### The density, degree of spin polarisation near the Fermi level and net spin moment per atom of crystals that contain cobalt as calculated

The table below lists the density, degree of spin polarisation near the Fermi level and net spin moment per atom of 12 crystals that contain cobalt, as I calculated them with PBE in the unnamed plane-wave code.

\begin{tabular}{lrrr}
\hline
crystal & density (g/cm³) & degree of spin polarisation (\%) & net moment per atom (μB) \\
\hline
CoPdRu2Si2 (P-6m2) & 9.015 & 9.76 & 0.05 \\
Co2CuGe2 (Pmma) & 8.366 & 10.75 & 0.11 \\
Al4Co3Ni (Im-3m) & 6.060 & 33.39 & 0.12 \\
Co3Ag3Sn2 (R-3m) & 9.483 & 54.56 & 0.41 \\
Co3Ge2 (P-6m2) & 8.215 & 32.11 & 0.43 \\
Co2NiRu3 (P4/mmm) & 10.613 & 30.29 & 0.61 \\
FeCoNi6 (P4/mmm) & 8.796 & 76.69 & 1.06 \\
FeCo2Ni4 (R-3m) & 8.801 & 70.02 & 1.21 \\
Fe2CoPt (Immm) & 11.839 & 70.24 & 1.95 \\
Fe3Co2Ni (P-3m1) & 8.252 & 75.83 & 2.09 \\
Fe4Co3Pd (P4/mmm) & 8.630 & 68.34 & 2.13 \\
FeCo (Cmmm) & 8.337 & 62.33 & 2.18 \\
\hline
\end{tabular}

- Where the degree of spin polarisation near the Fermi level is higher, the net spin moment per atom tends to be larger too.
- The tendency does not hold for FeCoNi6 and FeCo. The degree of spin polarisation near the Fermi level of FeCoNi6 is higher (76.69 % against 62.33 %), but its net spin moment per atom (1.06 μB) is smaller than that of FeCo (2.18 μB).
- With a degree of spin polarisation near the Fermi level of 76.69 % for FeCoNi6 and 75.83 % for Fe3Co2Ni, the two are close in degree of spin polarisation near the Fermi level. Their net spin moment per atom, however, is 1.06 μB and 2.09 μB.